Calculated net spin moment per atom and volume per atom for crystals of space group Fd-3m

Below you will find 10 crystals of space group Fd-3m with their net spin moment per atom and volume per atom, all of them computed with PBE in VASP.

```
crystal	net moment per atom (μB)	volume per atom (Å³)
Fe2NiAu3	1.04	14.94
Hf3AlNi2	0.00	16.73
CrCu2W3B	0.07	12.93
V6Mn2Co4C	0.19	11.58
Nb3Al2FeC	0.00	14.12
Mg8Ni4B	0.00	16.25
FeNi2Hg3	0.66	16.52
Ti3CoGe2C	0.00	13.05
V3Ni2Si	0.00	12.50
Ru3O4	0.05	11.59
```

Taking the 3 crystals that contain iron on their own, their net spin moment per atom averages 0.57 μB, against 0.04 μB for the rest. Knowing the net spin moment per atom of one of these crystals doesn't tell you much about its volume per atom.